A table of calculated mean nearest-neighbour distance and minimum direct gap for crystals that contain arsenic

Using GPAW and WC, we determined the mean nearest-neighbour distance and minimum direct gap of 10 crystals that contain arsenic. The table summarizes these results.

| crystal | structure | mean nearest-neighbour distance (Å) | minimum direct gap (eV) |
|---|---|---|---|
| AlInSbAs | Pmm2 | 2.58 | 0.21 |
| AlGa4As5 | I-4 | 2.46 | 0.65 |
| Al2InAs3 | P3m1 | 2.48 | 0.77 |
| GaAlAs2 | P-4m2 | 2.46 | 0.96 |
| Ga4As3P | Amm2 | 2.42 | 0.59 |
| Al2GaAs2P | P3m1 | 2.42 | 1.34 |
| B3SbAs2 | Imm2 | 2.09 | 1.33 |
| Mg3AsP | Pmm2 | 2.61 | 1.18 |
| AlInAsP | Pmm2 | 2.45 | 1.01 |
| AlGaBAs3 | P3m1 | 2.27 | 0.20 |

The largest mean nearest-neighbour distance in the table was found for Mg3AsP, at 2.61 Å, and the smallest for B3SbAs2, at 2.09 Å. The mean nearest-neighbour distance and the minimum direct gap did not follow each other in any evident way.